Point defects in crystals that contain tin: outward shift of the neighbours and maximum shift of a host atom

Listed here are 7 point defects in crystals that contain tin with their outward shift of the neighbours and maximum shift of a host atom. The values come from calculations with PBE, run in VASP.

```
crystal     crystal structure                                                       defect  mean outward shift of neighbours (Å)  max. shift of a host atom (Å)
ZnAl6SnN8                  Pm                    N vacancy (site 4 of 6), cell of 31 atoms                                  0.03                            0.3
HfSnO4                   Cmmm                          Hf-on-Sn antisite, cell of 24 atoms                                  0.00                            0.0
Sn2Pb3SeS4                 Cm                   Pb vacancy (site 2 of 3), cell of 29 atoms                                  0.17                            0.3
Ba2ZrSnO6                I4/m                                 Ba vacancy, cell of 29 atoms                                  0.07                            0.1
Au5Sn                     R32  Sn-on-Au antisite (next to 9 Au and 3 Sn), cell of 24 atoms                                  0.04                            0.2
KInSn            half-Heusler                           K-on-In antisite, cell of 24 atoms                                  0.15                            0.2
Si4GeSn                  Imm2         Si vacancy (next to 2 Si and 2 Sn), cell of 29 atoms                                 -0.45                            1.8
```

Between the Hf-on-Sn antisite in HfSnO4, at 0.0 Å, and the Si vacancy in Si4GeSn, at 1.8 Å, lie all other maximum shifts of a host atom of the table. Across these crystals, outward shifts of the neighbours and maximum shifts of a host atom vary without evident connection.